For each of 9 films that contain oxygen, the table gives the band gap and electron affinity, computed with optB88-vdW using the SIESTA code. The structures used here come from an earlier relaxation with r2SCAN, a different method from the one used for the values.

```json
[
  {"crystal": "TaNO(001)", "crystal structure": "C2/m", "film": "12.8 Å", "band gap (eV)": 1.709, "electron affinity (eV)": 4.45},
  {"crystal": "YClO(100)", "crystal structure": "P4/nmm", "film": "5.8 Å", "band gap (eV)": 3.845, "electron affinity (eV)": 2.22},
  {"crystal": "MgHf2O5(001)", "crystal structure": "Cmcm", "film": "15.5 Å", "band gap (eV)": 3.860, "electron affinity (eV)": 1.65},
  {"crystal": "MgZnO2(010)", "crystal structure": "Pmc2_1", "film": "5.6 Å", "band gap (eV)": 2.241, "electron affinity (eV)": 3.08},
  {"crystal": "Sr2TiSnO6(100)", "crystal structure": "P4/mbm", "film": "11.3 Å", "band gap (eV)": 2.314, "electron affinity (eV)": 3.87},
  {"crystal": "TaInO4(001)", "crystal structure": "P2/c", "film": "10.4 Å", "band gap (eV)": 2.664, "electron affinity (eV)": 4.09},
  {"crystal": "Y2O3(0001)", "crystal structure": "P-3m1", "film": "11.6 Å", "band gap (eV)": 4.249, "electron affinity (eV)": 2.20},
  {"crystal": "Al4CO4(010)", "crystal structure": "Cmc2_1", "film": "8.6 Å", "band gap (eV)": 0.478, "electron affinity (eV)": 5.21},
  {"crystal": "Ba2MgSO6(110)", "crystal structure": "Fm-3m", "film": "11.0 Å", "band gap (eV)": 1.242, "electron affinity (eV)": 3.52}
]
```

As a loose trend, the electron affinity is smaller in those crystals whose band gap is larger. The trend is not without exceptions. The band gap of TaInO4(001) is larger than that of MgZnO2(010), 2.664 eV compared with 2.241 eV, but the electron affinity of TaInO4(001) is larger: 4.09 eV against 3.08 eV.